**Computed basal-plane phonon-limited resistivity at 300 K and density of states near the Fermi level of crystals of space group P6/mmm**

The table below collects the basal-plane phonon-limited resistivity at 300 K and density of states near the Fermi level of 10 crystals of space group P6/mmm, all of which were calculated at the PBEsol level with the unnamed code.

```
crystal,basal-plane phonon-limited resistivity at 300 K (μΩ cm),DOS within 0.2 eV of the Fermi level (states/eV per atom)
Nb4Al3,80,0.95
BaAu2,16,0.34
BaAu5,37,0.43
CaPd5,19,0.85
LaPt5,30,0.72
MgCu2,5,0.34
SrAg5,10,0.41
CsAu2,10,0.21
Cu2Mo,26,0.86
TiCu2,28,0.70
```

The density of states near the Fermi level spans the range from 0.21 states/eV per atom for CsAu2 to 0.95 states/eV per atom for Nb4Al3. On the whole, the density of states near the Fermi level and the basal-plane phonon-limited resistivity at 300 K rise together: where the density of states near the Fermi level is higher, the basal-plane phonon-limited resistivity at 300 K is usually higher too. A counterexample is provided by CaPd5, whose density of states near the Fermi level is higher than that of BaAu5 (0.85 states/eV per atom against 0.43 states/eV per atom) while its basal-plane phonon-limited resistivity at 300 K is lower (19 μΩ cm against 37 μΩ cm). Another case runs against the tendency. Although the density of states near the Fermi level of Cu2Mo (0.86 states/eV per atom) is higher than that of LaPt5 (0.72 states/eV per atom), its basal-plane phonon-limited resistivity at 300 K, at 26 μΩ cm, is lower than the 30 μΩ cm found for LaPt5. For the 3 crystals that contain gold, the mean density of states near the Fermi level comes to 0.33 states/eV per atom, and for the remaining crystals to 0.69 states/eV per atom.